Crystals that contain zirconium: densities of states near the Fermi level

For 16 crystals that contain zirconium, this entry gives densities of states near the Fermi level as obtained from LDA calculations in Quantum ESPRESSO. The crystal structures had been relaxed with PBEsol before these calculations. Only the formula is needed for the mean atomic mass, which is therefore not a result of the calculations.

```
crystal              DOS within 0.2 eV of the Fermi level (states/eV per atom)  mean atomic mass (u)
Zr2Hf2C3N (R-3m)                                                         0.152                 73.68
Zr2Hf2AsC3 (R-3m)                                                        0.203                 81.30
ZrSi (Cmcm)                                                              0.277                 59.65
ZrAgGe (I4/mmm)                                                          0.286                 90.57
ZrHf3CN3 (Pmm2)                                                          0.289                 85.09
ZrNbC2 (R-3m)                                                            0.315                 52.04
Zr2AlC (P6_3/mmc)                                                        0.335                 55.36
ZrGeSb (P4/nmm)                                                          0.345                 95.20
Ca3ZrAs2C (P-6m2)                                                        0.416                 53.33
Zr3Hf3Al2N2 (Amm2)                                                       0.537                 89.11
ZrTi2NbSi4 (Pmmm)                                                        0.548                 49.03
ZrTiVN3 (Imm2)                                                           0.555                 38.68
Zr2CuSb3 (P-4m2)                                                         0.580                101.88
Zr2Hf2N3 (R3m)                                                           0.636                 83.06
Zr3Fe4Sb2 (P-62m)                                                        0.804                 82.29
ZrFe2 (cubic Laves)                                                      1.022                 67.64
```

Between Zr2Hf2C3N, at 0.152 states/eV per atom, and ZrFe2, at 1.022 states/eV per atom, lie all other densities of states near the Fermi level of the table. No clear relation between density of states near the Fermi level and mean atomic mass appears in this table. Among the 6 crystals that contain carbon, the density of states near the Fermi level averages 0.285 states/eV per atom. The remaining crystals average 0.559 states/eV per atom.